Here is what I got for 10 point defects in crystals that contain aluminium. The table lists their maximum shift of a host atom and defect formation energy, all calculated with PET-OMat-S in UPET.

<table>
<tr><th>crystal</th><th>crystal structure</th><th>defect</th><th>max. shift of a host atom (Å)</th><th>defect formation energy (eV)</th></tr>
<tr><td>ThLuAl6</td><td>P-6m2</td><td>N interstitial, cell of 25 atoms</td><td>0.12</td><td>-0.97</td></tr>
<tr><td>Al</td><td>P6_3/mmc</td><td>Al vacancy (site 2 of 2), cell of 35 atoms</td><td>0.04</td><td>0.55</td></tr>
<tr><td>AlNi3</td><td>Cu3Au type</td><td>C interstitial, cell of 33 atoms</td><td>0.07</td><td>-0.26</td></tr>
<tr><td>AlGaAg2Te4</td><td>I-4</td><td>Al interstitial, cell of 33 atoms</td><td>2.39</td><td>1.41</td></tr>
<tr><td>Al5Mo</td><td>R-3c</td><td>Al vacancy (next to 9 Al and 3 Mo), cell of 35 atoms</td><td>0.11</td><td>1.03</td></tr>
<tr><td>Al2Ga3InP6</td><td>Cm</td><td>P interstitial, cell of 25 atoms</td><td>1.06</td><td>3.09</td></tr>
<tr><td>Al4Ni</td><td>I4/m</td><td>Al-on-Ni antisite, cell of 30 atoms</td><td>0.14</td><td>1.17</td></tr>
<tr><td>TiAl3</td><td>Cmmm</td><td>Al vacancy (next to 10 Al and 2 Ti), cell of 35 atoms</td><td>0.16</td><td>0.47</td></tr>
<tr><td>Al2InSb3</td><td>I-4m2</td><td>In-on-Al antisite, cell of 30 atoms</td><td>0.14</td><td>0.08</td></tr>
<tr><td>AlGa5As6</td><td>Pm</td><td>As vacancy (site 4 of 6), cell of 23 atoms</td><td>0.53</td><td>2.88</td></tr>
</table>

I see a tendency for a larger maximum shift of a host atom to come with a higher defect formation energy, with a few entries that don't follow it. I'd point to the N interstitial in ThLuAl6 and the Al vacancy in Al as one exception. The maximum shift of a host atom is 0.12 Å for the N interstitial in ThLuAl6 and 0.04 Å for the Al vacancy in Al, while the defect formation energy is -0.97 eV for the N interstitial in ThLuAl6 and 0.55 eV for the Al vacancy in Al, so the defect formation energy of the N interstitial in ThLuAl6 is lower despite its larger maximum shift of a host atom. The 3 crystals that contain gallium have a mean maximum shift of a host atom of 1.33 Å, the others one of 0.11 Å. Of all the entries, the Al interstitial in AlGaAg2Te4 comes out with the largest maximum shift of a host atom (2.39 Å), while the smallest maximum shift of a host atom belongs to the Al vacancy in Al (0.04 Å). All defects here are neutral, with energies given for atoms exchanged with the pure elements.